Data: distance to the site's neighbours and change in volume per atom of 12 point defects in crystals that contain silver, each value calculated in VASP 6.6.1 with r2SCAN.

| crystal | crystal structure | defect | mean distance to neighbours (Å) | change in volume (%) |
|---|---|---|---|---|
| Ca2In8Ag | P4/mmm | Ge-doped, cell of 44 atoms | 3.281 | −0.5 |
| Mg2Ag | I4/mmm | Sn-doped, cell of 27 atoms | 3.194 | 1.0 |
| SrAg4Sb2 | R-3m | 25% Cd | 3.179 | 1.9 |
| In2Ag3Sn | P4/mmm | Pb-doped, cell of 24 atoms | 3.146 | 1.6 |
| InAg | Pm | 10% Cd | 3.125 | 2.0 |
| Ag3Sb | Pmm2 | 16.7% Cd | 3.057 | 3.9 |
| NiAg2Sn | P4/nmm | 25% Cd | 2.941 | 2.7 |
| Ag | fcc | 3.7% Pd | 2.885 | −0.4 |
| InAg2BiS4 | Pmn2_1 | 12.5% Cl | 2.858 | 2.4 |
| Al4Ag3 | R3m | Si-doped, cell of 28 atoms | 2.845 | −0.5 |
| Ag3AsSe4 | I-42m | Cd-doped, cell of 32 atoms | 2.666 | 0.9 |
| RhAgO2 | R-3m | 25% Mn | 1.965 | −0.7 |

For these crystals, the change in volume per atom gives no clear indication of the distance to the site's neighbours. Highest value of change in volume per atom: Ag3Sb with 16.7% Cd, 3.9 %. Lowest value: RhAgO2 with 25% Mn, −0.7 %.